Calculated maximum gap near the Fermi level and change in volume per atom for 9 point defects in crystals that contain germanium (rev-vdW-DF2, Quantum ESPRESSO 7.5).

| crystal | crystal structure | defect | max. gap near the Fermi level (eV) | change in volume (%) |
|---|---|---|---|---|
| YGe2SbTe5 | P3m1 | 5% As | 0.5 | -0.979 |
| Ge8Se7S | Pm | 14.3% Br | 0.4 | -1.407 |
| GeSiC2 | Amm2 | Bi-doped, cell of 32 atoms | 0.7 | -0.919 |
| GeSnO2 | P4/nmm | F-doped, cell of 32 atoms | 0.6 | -1.655 |
| ScGe2SbTe5 | P3m1 | 5% Bi | 0.3 | 0.079 |
| GeS | Pnma | 12.5% Br, +1.2% biaxial strain in the (100) plane | 0.7 | 2.488 |
| Sc2Ge2S5 | P-3m1 | Mg-doped, cell of 36 atoms | 1.0 | -0.092 |
| Ge2Sb2Te5 | P-3m1 | 5% Cl | 0.3 | -0.844 |
| Ge2SeS | Pmn2_1 | 6.25% Li | 1.0 | -0.635 |

Sorting by change in volume per atom does not put the maximum gap near the Fermi level in any recognisable order. Mean maximum gap near the Fermi level: 0.4 eV for the 3 crystals that contain tellurium, 0.7 eV for the rest.